**Crystals of space group C2/m and their calculated mean nearest-neighbour distance and density**

What you see in the table are the mean nearest-neighbour distance and density of 12 crystals of space group C2/m, calculated with PBEsol using SIESTA 5.4.2.

| crystal | mean nearest-neighbour distance (Å) | density (g/cm³) |
|---|---|---|
| ScAlCu2O4 | 1.877 | 4.84 |
| Li2HfO3 | 1.986 | 6.30 |
| ZnSn2O3 | 2.103 | 5.93 |
| NaLiW2O4 | 2.106 | 9.60 |
| ZrHf4O10 | 2.175 | 9.99 |
| HfTa4C5 | 2.221 | 14.28 |
| Sr2LaTaN4 | 2.287 | 7.39 |
| Mn2CrS3 | 2.388 | 5.12 |
| Zr6As5C | 2.486 | 6.91 |
| TaAs2 | 2.609 | 10.24 |
| Sr2LaTaP4 | 2.717 | 5.43 |
| Na2MgSnSe4 | 2.765 | 4.47 |

Sorting by density tells you little about the mean nearest-neighbour distance. The two don't follow each other in any obvious way in this set.